### Calculated ionisation energy, electron affinity and band gap of films with (100) faces

Listed are 6 films with (100) faces with their ionisation energy, electron affinity and band gap, all computed at the PBEsol level in Quantum ESPRESSO.

| crystal | crystal structure | film | ionisation energy (eV) | electron affinity (eV) | band gap (eV) |
|---|---|---|---|---|---|
| Zn3Hg3Te2Se4(100) | – | 11 Å, Te at the surface | 4.845 | 4.4 | 0.5 |
| In2PN(100) | Pmn2_1 | 5.7 Å | 5.134 | 4.5 | 0.7 |
| InAlN2(100) | Pmn2_1 | 9.9 Å | 5.579 | 4.3 | 1.3 |
| La3Ga3Se2O7(100) | – | 8 Å, Se at the surface | 5.880 | 4.8 | 1.1 |
| TaNbO5(100) | Pmn2_1 | 5.8 Å | 6.182 | 3.9 | 2.3 |
| ZrO2(100) | C2/m | 6.3 Å | 7.564 | 3.2 | 4.4 |

Of these crystals, ZrO2(100) has the largest band gap, at 4.4 eV, and Zn3Hg3Te2Se4(100) the smallest band gap, at 0.5 eV. Crystals with a larger band gap mostly have a higher ionisation energy. InAlN2(100) and La3Ga3Se2O7(100) run against the tendency. InAlN2(100) has the larger band gap, 1.3 eV against 1.1 eV, yet the lower ionisation energy, 5.579 eV against 5.880 eV. Averaged over the 3 crystals that contain oxygen, the band gap is 2.6 eV. Over the others it is 0.8 eV.